Each of the 13 crystals of space group Pm-3m that contain oxygen in this table comes with its Grüneisen parameter and linear thermal expansion coefficient at 300 K, as calculated with PBEsol in VASP 6.6.1.

| crystal | Grüneisen parameter at 300 K | linear thermal expansion at 300 K (×10⁻⁶/K) |
|---|---|---|
| K3IO | 1.43 | 30.66 |
| Li3AuO | 1.20 | 19.89 |
| Sr3CaO4 | 2.18 | 16.89 |
| SrCd3O4 | 2.33 | 16.43 |
| Sr3PbO | 1.53 | 16.20 |
| Ba3PbO | 1.51 | 15.85 |
| Sr3SnO | 1.50 | 15.21 |
| CaMg3O4 | 1.87 | 13.51 |
| CaCd3O4 | 1.89 | 12.82 |
| Ca3CdO4 | 1.69 | 12.27 |
| VO | 1.48 | 5.66 |
| NbO | 1.44 | 4.96 |
| TaO | 1.53 | 4.91 |

Knowing the linear thermal expansion coefficient at 300 K of a crystal here tells you little about its Grüneisen parameter. Take SrCd3O4 and Sr3PbO. Their linear thermal expansion coefficients at 300 K are almost equal, at 16.43 ×10⁻⁶/K and 16.20 ×10⁻⁶/K, while their Grüneisen parameters, at 2.33 and 1.53, are clearly different. Averaged over the 3 crystals that contain cadmium, the Grüneisen parameter is 1.97. Averaged over all the others, it is 1.57.